**The degree of spin polarisation near the Fermi level and net spin moment per atom of crystals that contain cobalt**

The values in the table were not taken from experiment but calculated with WC in GPAW: they gave the degree of spin polarisation near the Fermi level and net spin moment per atom of 15 crystals that contain cobalt. Before these calculations, the crystal structures had been relaxed with PBEsol. Only the mean atomic mass was independent of the calculations, being fixed by the formula of each crystal.

| crystal | structure | degree of spin polarisation (%) | net moment per atom (μB) | mean atomic mass (u) |
|---|---|---|---|---|
| MnFeCo3Ni3 | P4mm | 2 | 1.29 | 57.96 |
| Co4PdPt2Rh | P2/m | 58 | 1.10 | 104.40 |
| Fe5Co3 | Im-3m | 31 | 2.25 | 57.00 |
| Co3Rh3Ru2 | P3m1 | 19 | 0.73 | 85.96 |
| FeCo4 | C2/m | 60 | 1.78 | 58.32 |
| AlCo2Ni | Pmmm | 65 | 0.65 | 50.89 |
| HfCo2Sn | Heusler | 20 | 0.50 | 103.77 |
| FeCo2Pt | P4/mmm | 42 | 1.57 | 92.20 |
| CoCu2SnS4 | I-42m | 47 | 0.31 | 54.12 |
| Fe6CoNi2Pd | P4mm | 39 | 1.87 | 61.78 |
| Ti3Co | P4/mmm | 5 | 0.08 | 50.63 |
| GaCo4Ni3 | P4/mmm | 64 | 0.95 | 60.19 |
| Fe2Co3Pt | P-3m1 | 37 | 1.72 | 80.59 |
| TiCoO3 | R-3 | 100 | 0.60 | 30.96 |
| Al3CoPtRu | P4mm | 7 | 0.04 | 72.67 |

Comparing the columns for degree of spin polarisation near the Fermi level and mean atomic mass revealed no clear tendency in either direction. The degree of spin polarisation near the Fermi level was highest for TiCoO3 and lowest for MnFeCo3Ni3, with values of 100 % and 2 %.